**Table of mean nearest-neighbour distances for crystals that contain silicon**

Below are mean nearest-neighbour distances of 8 crystals that contain silicon. We calculated them with GPAW 26.7.0 at the PBEsol level. The mean atomic mass follows directly from each formula.

\begin{tabular}{lrr}
\hline
crystal & mean nearest-neighbour distance (Å) & mean atomic mass (u) \\
\hline
TiSi2SnO8 (C2) & 1.68 & 29.23 \\
Si8Ge7C (Amm2) & 2.27 & 46.57 \\
HfNbSi2C4 (P3m1) & 1.95 & 46.95 \\
CoRu2Si6 (Immm) & 2.31 & 47.73 \\
HfSi5Ge6 (P3m1) & 2.42 & 62.89 \\
PdSi (I4/mcm) & 2.43 & 67.25 \\
Ta5SiC6 (P31m) & 2.03 & 83.74 \\
HfW3Si6Ge2 (Cm) & 2.63 & 86.98 \\
\hline
\end{tabular}

In this table, mean nearest-neighbour distance and mean atomic mass tend to rise together. Compare CoRu2Si6 (mean nearest-neighbour distance 2.31 Å, mean atomic mass 47.73 u) with Ta5SiC6 (mean nearest-neighbour distance 2.03 Å, mean atomic mass 83.74 u). Here the crystal with the larger mean nearest-neighbour distance has the lower mean atomic mass. The mean nearest-neighbour distance ranges from 1.68 Å for TiSi2SnO8 to 2.63 Å for HfW3Si6Ge2. Whether each of these crystals can be made is an open question here. These calculations do not answer it. Some have never been made.